Films that contain tellurium and their calculated electron affinity and minimum direct gap

Calculations with WC, carried out in Quantum ESPRESSO 7.5, provide the electron affinity and minimum direct gap of the 8 films that contain tellurium listed in the table below. The crystal structures used in these calculations had previously been relaxed with PBEsol.

```json
[
  {"crystal": "MgCdTeS(11-20)", "crystal structure": "–", "film": "8 Å, Te at the surface", "electron affinity (eV)": 3.72, "minimum direct gap (eV)": 1.33},
  {"crystal": "Pb2TeS(010)", "crystal structure": "–", "film": "8 Å, S at the surface", "electron affinity (eV)": 4.26, "minimum direct gap (eV)": 0.63},
  {"crystal": "Zn4TeSe2S(11-20)", "crystal structure": "P3m1", "film": "10.0 Å", "electron affinity (eV)": 3.69, "minimum direct gap (eV)": 1.65},
  {"crystal": "Zn3Te2Se(10-10)", "crystal structure": "–", "film": "11 Å, Se at the surface", "electron affinity (eV)": 3.90, "minimum direct gap (eV)": 1.50},
  {"crystal": "Zn3Te2S(10-10)", "crystal structure": "–", "film": "11 Å, S at the surface", "electron affinity (eV)": 4.08, "minimum direct gap (eV)": 1.33},
  {"crystal": "PbTe(010)", "crystal structure": "–", "film": "8 Å, Te at the surface", "electron affinity (eV)": 4.18, "minimum direct gap (eV)": 0.55},
  {"crystal": "Pb2TeSe(010)", "crystal structure": "–", "film": "8 Å, Se at the surface", "electron affinity (eV)": 4.36, "minimum direct gap (eV)": 0.49},
  {"crystal": "ZnTe(10-10)", "crystal structure": "–", "film": "11 Å, Te at the surface", "electron affinity (eV)": 3.46, "minimum direct gap (eV)": 1.67}
]
```

The largest minimum direct gap in the table belongs to ZnTe(10-10), at 1.67 eV, while the smallest is that of Pb2TeSe(010), at 0.49 eV. As a general tendency, rather than a rule, the crystals with a larger minimum direct gap are those with a smaller electron affinity. Pb2TeS(010) departs from this tendency: its minimum direct gap is larger than that of PbTe(010) (0.63 eV against 0.55 eV), yet its electron affinity is larger (4.26 eV against 4.18 eV). Separating the 3 crystals that contain lead from the remainder gives mean values of the minimum direct gap of 0.56 eV and 1.50 eV, respectively.